## Point defects in crystals that contain lithium: substitution energy, distance to the site's neighbours and change in volume per atom

This table holds calculated values of the substitution energy, distance to the site's neighbours and change in volume per atom for 8 point defects in crystals that contain lithium. The calculations were done in SevenNet 0.13.0 at the SevenNet-l3i5+D3(BJ) level.

<table>
<tr><th>crystal</th><th>crystal structure</th><th>defect</th><th>substitution energy (eV)</th><th>mean distance to neighbours (Å)</th><th>change in volume (%)</th></tr>
<tr><td>Li3Bi</td><td>P6_3/mmc</td><td>Sb-doped, cell of 24 atoms</td><td>-0.4</td><td>2.867</td><td>-1.1</td></tr>
<tr><td>LiBiCl6</td><td>R-3</td><td>Zn-doped, cell of 32 atoms</td><td>0.3</td><td>2.483</td><td>-0.6</td></tr>
<tr><td>Li2CdSnS4</td><td>Pmn2_1</td><td>Se-doped, cell of 32 atoms</td><td>0.4</td><td>2.539</td><td>0.9</td></tr>
<tr><td>LiInI2Br2</td><td>P2/m</td><td>Zn-doped, cell of 24 atoms</td><td>0.7</td><td>2.793</td><td>-1.6</td></tr>
<tr><td>LiTaO3</td><td>R3c</td><td>Hf-doped, cell of 40 atoms</td><td>1.1</td><td>2.121</td><td>2.6</td></tr>
<tr><td>Li6BrCl5</td><td>P2/m</td><td>Te-doped, cell of 24 atoms</td><td>4.1</td><td>2.714</td><td>6.1</td></tr>
<tr><td>LiInO2</td><td>R-3m</td><td>As-doped, cell of 28 atoms</td><td>4.5</td><td>2.529</td><td>7.0</td></tr>
<tr><td>LiHF2</td><td>R-3m</td><td>S-doped, cell of 32 atoms</td><td>5.6</td><td>1.349</td><td>6.8</td></tr>
</table>

As-doped LiInO2 has the largest change in volume per atom of the table, 7.0 %. At the other end is Zn-doped LiInI2Br2, with -1.6 %. Crystals with a larger change in volume per atom mostly have a higher substitution energy as well, although this is a tendency rather than a strict rule. Not every pair follows this. Although Zn-doped LiBiCl6 has a larger change in volume per atom than Zn-doped LiInI2Br2 (-0.6 % against -1.6 %), its substitution energy is lower (0.3 eV against 0.7 eV). We treat the defects as neutral, and we take the pure elements as the reservoir for atoms that are added or removed.